Each of the 10 crystals that contain barium in the table was calculated with PET-MAD-S 1.6 in UPET, and the rows give the resulting maximum zone-centre phonon frequency without LO shift, Poisson's ratio and bulk modulus.

| crystal | structure | max. phonon at Γ, no LO shift (cm⁻¹) | Poisson's ratio | bulk modulus (GPa) |
|---|---|---|---|---|
| BaPH | R3m | 2157 | 0.2485 | 35.9 |
| Ba4AlSn3 | Pmm2 | 198 | 0.2547 | 28.1 |
| Ba2CaWSe6 | I4/m | 256 | 0.3844 | 50.7 |
| BaSrF4 | Pmn2_1 | 359 | 0.3285 | 59.8 |
| Ba2PdH6 | Cmce | 1788 | 0.2122 | 32.6 |
| BaSrSn6 | Fm-3m | 143 | 0.2977 | 41.0 |
| Ba3CdF8 | Pm-3m | 340 | 0.3546 | 66.8 |
| BaCaSi4 | C222_1 | 417 | 0.2906 | 56.8 |
| Ba2ZnAsN | P2_1/m | 557 | 0.2667 | 46.4 |
| Ba3SeS2 | P-3m1 | 233 | 0.2452 | 43.1 |

As a rule, where the Poisson's ratio is higher, the bulk modulus is higher too. The Poisson's ratio of Ba4AlSn3 is higher than that of Ba3SeS2, 0.2547 compared with 0.2452, and still its bulk modulus is lower: 28.1 GPa for Ba4AlSn3, 43.1 GPa for Ba3SeS2. The highest Poisson's ratio in this set belongs to Ba2CaWSe6 (0.3844) and the lowest to Ba2PdH6 (0.2122).